# Calculated change in volume per atom, density of states near the Fermi level and distance to the site's neighbours of point defects in crystals that contain lanthanum

Below are 19 point defects in crystals that contain lanthanum, each with its change in volume per atom, density of states near the Fermi level and distance to the site's neighbours as calculated with r2SCAN in the unnamed plane-wave code.

```
crystal   crystal structure                                                             defect  change in volume (%)  DOS within 0.4 eV of the Fermi level (states/eV per atom)  mean distance to neighbours (Å)
LaNiBN               P4/nmm                                                              25% S                  6.47                                                       0.41                            1.952
LaCu7O12               Im-3                                         Pt-doped, cell of 40 atoms                  1.80                                                       0.42                            1.990
LaCuO3                 R-3c                                          F-doped, cell of 40 atoms                  0.95                                                       0.25                            2.052
LaTiO3                 Pnma                                                            8.33% F                  1.66                                                       0.52                            2.163
La2Al7Cu               P4mm                                         Fe-doped, cell of 40 atoms                 −0.03                                                       0.35                            2.384
LaCu2Ge2             I4/mmm                                         Ru-doped, cell of 25 atoms                  0.60                                                       0.34                            2.447
LaNi2P2              I4/mmm                                                              10% S                  3.86                                                       0.61                            2.487
LaZnSbS              P4/nmm                                         Zr-doped, cell of 32 atoms                 −1.48                                                       0.08                            2.494
LaNiO3                 R-3c                                         Sr-doped, cell of 40 atoms                 −0.70                                                       0.11                            2.675
LaPd2As2             I4/mmm                                         Cd-doped, cell of 25 atoms                  2.14                                                       0.36                            2.711
LaBC                   I4mm                                         Ca-doped, cell of 24 atoms                 −1.43                                                       0.38                            2.922
LaAu                   Cmcm                     25% Y, −0.5% biaxial strain in the (001) plane                 −2.66                                                       0.73                            3.139
LaZn              CsCl type                                         Gd-doped, cell of 32 atoms                 −0.75                                                       0.88                            3.175
LaSi2              I4_1/amd                                         Sr-doped, cell of 30 atoms                  0.43                                                       0.41                            3.271
La5Sb3             P6_3/mcm                                         Sr-doped, cell of 32 atoms                  0.40                                                       0.93                            3.429
La5Pb3             P6_3/mcm                                         Sr-doped, cell of 32 atoms                  0.41                                                       0.81                            3.524
La3Sc                  Imm2                                                             20% Hf                 −1.28                                                       1.54                            3.539
LaHg                 P4/mmm  Al-doped, +3% biaxial strain in the (001) plane, cell of 32 atoms                 −0.15                                                       1.06                            3.573
La                      hcp                  6.25% Y, +0.8% biaxial strain in the (0001) plane                  0.00                                                       1.69                            3.720
```

Ranking the crystals by density of states near the Fermi level and by distance to the site's neighbours gives broadly similar orders, with a higher density of states near the Fermi level usually meaning a larger distance to the site's neighbours. The tendency does not hold between LaNiBN with 25% S and Zr-doped LaZnSbS: the density of states near the Fermi level is 0.41 states/eV per atom for LaNiBN with 25% S and 0.08 states/eV per atom for Zr-doped LaZnSbS, but the distance to the site's neighbours is 1.952 Å for LaNiBN with 25% S and 2.494 Å for Zr-doped LaZnSbS, so LaNiBN with 25% S has the smaller distance to the site's neighbours. A further exception is Pt-doped LaCu7O12. Compared with Sr-doped LaNiO3, it shows a higher density of states near the Fermi level (0.42 states/eV per atom versus 0.11 states/eV per atom) but a distance to the site's neighbours that is smaller (1.990 Å versus 2.675 Å). Of all entries, La with 6.25% Y reaches the highest density of states near the Fermi level (1.69 states/eV per atom), while Zr-doped LaZnSbS shows the lowest (0.08 states/eV per atom).